# Comparing mean nearest-neighbour distance, Young's modulus and Debye temperature across crystals that contain oxygen

Each row of the table is one of 20 crystals that contain oxygen. The columns hold mean nearest-neighbour distance, Young's modulus and Debye temperature, and these were computed in VASP 6.6.1 with PBE.

```
crystal       structure  mean nearest-neighbour distance (Å)  Young's modulus (GPa)  elastic Debye temperature (K)
NaLiH4Cl2O2        Cmcm                               1.4750                  29.93                          366.1
HfGeO4            F-43m                               1.7982                  50.32                          262.7
CdO            wurtzite                               2.2270                  52.90                          227.5
CdPdO2             Pmna                               2.0897                  66.17                          250.3
Sr4Sb2O          I4/mmm                               2.8716                  67.81                          255.6
Sr2CaMgC4O12         Pm                               1.5217                  70.85                          414.2
Y4TeSeO4           Cmmm                               2.4669                  89.41                          310.2
ScCuTeO            Pmm2                               2.2071                  91.45                          314.7
MgPdO2             Pmna                               2.0261                  96.58                          368.0
LaScO3           P2_1/m                               2.0986                 103.92                          381.6
ScTaN2O            Cmmm                               1.9595                 104.07                          347.8
CaSnBi2O6           R-3                               2.1816                 108.64                          326.6
TaSbO4             Cmmm                               2.0465                 165.27                          406.1
MgHf2O5            Cmcm                               2.0233                 171.60                          424.5
Pr2TiAlO6           R-3                               2.0307                 177.96                          476.1
BaSrZr2O6          Pmm2                               2.2417                 201.89                          507.8
SnO2           P4_2/mnm                               2.0919                 217.12                          508.5
AlInO3         P6_3/mmc                               1.9582                 228.25                          588.7
RhIrO4             Cmmm                               1.9721                 263.89                          497.1
SiGeO4            I-4m2                               1.8086                 275.65                          749.5
```

Compare the columns for Debye temperature and Young's modulus. Where the Debye temperature is higher, the Young's modulus is mostly higher too. Sr2CaMgC4O12 and CaSnBi2O6 go against this tendency. Sr2CaMgC4O12 has the higher Debye temperature of the two (414.2 K and 326.6 K), but its Young's modulus of 70.85 GPa is lower than that of CaSnBi2O6, which is 108.64 GPa. The Young's modulus is highest for SiGeO4 (275.65 GPa) and lowest for NaLiH4Cl2O2 (29.93 GPa).